### Elastic constant C11, minimum direct gap and elastic constant C12 for a set of crystals of space group R3m that contain sulfur

We report the elastic constant C11, minimum direct gap and elastic constant C12 of 7 crystals of space group R3m that contain sulfur. The values were obtained from rev-vdW-DF2 calculations in VASP.

| crystal | C11 (GPa) | minimum direct gap (eV) | C12 (GPa) |
|---|---|---|---|
| GeSnTeS | 87.39 | 0.36 | 23.3 |
| ZnSnSeS | 76.54 | 0.90 | 24.9 |
| Al2SeS | 101.21 | 2.28 | 26.7 |
| BiSbS3 | 93.88 | 0.41 | 27.4 |
| WSeS | 216.85 | 1.75 | 46.1 |
| HfSeS | 136.62 | 0.95 | 49.5 |
| WS2 | 244.33 | 1.88 | 54.7 |

The minimum direct gap is largest for Al2SeS and smallest for GeSnTeS. In most cases, the crystals with the higher elastic constant C11 also have the larger minimum direct gap. A departure from this pattern appears for WSeS and Al2SeS. The elastic constant C11 is higher for WSeS (216.85 GPa) than for Al2SeS (101.21 GPa), yet the minimum direct gap is smaller for WSeS (1.75 eV) than for Al2SeS (2.28 eV).